The table lists the outward shift of the neighbours and maximum shift of a host atom of 11 gold vacancies. We calculate all values with PET-MAD-S 1.6 in UPET.

\begin{tabular}{lrrrr}
\hline
crystal & crystal structure & defect & mean outward shift of neighbours (Å) & max. shift of a host atom (Å) \\
\hline
TlAuP2 & R3m & Au vacancy, cell of 27 atoms & -0.7 & 2.38 \\
Y3Au4 & R-3 & Au vacancy (site 3 of 3), cell of 27 atoms & 0.0 & 0.22 \\
Au2BiSbTe4 & P1 & Au vacancy (site 1 of 2), cell of 31 atoms & 0.0 & 0.20 \\
Ag3Au3Sn2 & P-6m2 & Au vacancy, cell of 23 atoms & -0.1 & 0.19 \\
CuAuSn & I4/mmm & Au vacancy, cell of 29 atoms & -0.1 & 0.14 \\
ThAu & Cmcm & Au vacancy, +1.5\% biaxial strain in the (001) plane, cell of 23 atoms & -0.1 & 0.13 \\
AuSn2 & fluorite & Au vacancy, cell of 23 atoms & -0.1 & 0.13 \\
Au2Bi & cubic Laves & Au vacancy, cell of 23 atoms & -0.1 & 0.12 \\
Cu3Au & Cu3Au type & Au vacancy, cell of 31 atoms & -0.1 & 0.08 \\
Au & I4/mmm & Au vacancy, +1.6\% biaxial strain in the (001) plane, cell of 26 atoms & -0.1 & 0.06 \\
NaAu2 & cubic Laves & Au vacancy, cell of 23 atoms & -0.1 & 0.06 \\
\hline
\end{tabular}

No systematic connection between outward shift of the neighbours and maximum shift of a host atom appears in these data.